Calculated volume per atom, density and formation energy are tabulated for 17 crystals that contain tungsten. Calculations were done with PBE+D3(BJ) in VASP.

| crystal | structure | volume per atom (Å³) | density (g/cm³) | formation energy (eV/atom) |
|---|---|---|---|---|
| WS2 | Pmn2_1 | 17.763 | 7.7 | −0.761 |
| PtWS4 | R3m | 17.970 | 7.8 | −0.354 |
| TaRe2WTe8 | Pm | 24.625 | 9.9 | −0.118 |
| W2TeSe3 | P3m1 | 20.889 | 9.7 | −0.413 |
| HfTaW2Se8 | P-6m2 | 21.241 | 8.9 | −0.724 |
| ZrW3Se8 | Pmm2 | 20.778 | 8.5 | −0.654 |
| TaVWMoO11 | R3m | 14.950 | 5.1 | −2.229 |
| WMoSeS3 | P3m1 | 17.922 | 7.0 | −0.889 |
| Re2W2Se5S3 | P3m1 | 18.610 | 9.2 | −0.441 |
| NbW2MoS8 | P3m1 | 17.630 | 6.4 | −1.006 |
| NbWTe4 | Pmn2_1 | 24.847 | 8.8 | −0.263 |
| TiWSeS3 | Cm | 18.148 | 6.2 | −0.969 |
| TiRe2WTe8 | Pm | 24.117 | 9.3 | −0.175 |
| NbWSe4 | Pmn2_1 | 20.503 | 8.0 | −0.600 |
| TaWTe2Se2 | P-6m2 | 22.466 | 9.6 | −0.366 |
| W3MoTe6S2 | Pm | 23.024 | 8.9 | −0.308 |
| Hf2W2Se3S5 | P3m1 | 20.160 | 7.7 | −0.970 |

At 24.847 Å³, the volume per atom of NbWTe4 is the largest in the table. The smallest is that of TaVWMoO11, at 14.950 Å³. A higher formation energy mostly goes with a larger volume per atom here. The trend is not followed by PtWS4 and HfTaW2Se8. The formation energy of PtWS4 is higher (−0.354 eV/atom, against −0.724 eV/atom for HfTaW2Se8), while the volume per atom of PtWS4, at 17.970 Å³, is smaller than the 21.241 Å³ of HfTaW2Se8. The 6 crystals that contain tellurium have a mean volume per atom of 23.328 Å³, the others a mean of 18.698 Å³.